For 9 single layers, the ionisation energy, electron affinity and band gap were computed with revTPSS using VASP 6.6.1, and the results are collected in the following table. All structures were relaxed beforehand with r2SCAN, and these geometries were kept for the present calculations.

| crystal | ionisation energy (eV) | electron affinity (eV) | band gap (eV) |
|---|---|---|---|
| CaMg2Cl6 | 8.322 | 2.5 | 5.8 |
| CaMg4ZnCl12 | 8.152 | 3.0 | 5.2 |
| FeCl3 | 7.401 | 6.4 | 1.0 |
| Zn3CdBr8 | 7.163 | 3.4 | 3.7 |
| CrCl3 | 7.117 | 4.8 | 2.3 |
| Zn3CoBr8 | 6.622 | 5.4 | 1.2 |
| Zr4TeSe3S4 | 5.647 | 5.3 | 0.4 |
| Sc4Te3Se3 | 5.501 | 4.9 | 0.6 |
| AlTe | 5.163 | 3.1 | 2.0 |

In general, the band gap is larger where the ionisation energy is higher. A counterexample is FeCl3, whose ionisation energy (7.401 eV) is higher than that of CrCl3 (7.117 eV) but whose band gap (1.0 eV) is smaller than the value for CrCl3 (2.3 eV). The 3 crystals that contain tellurium have a mean ionisation energy of 5.437 eV, against 7.463 eV for the rest.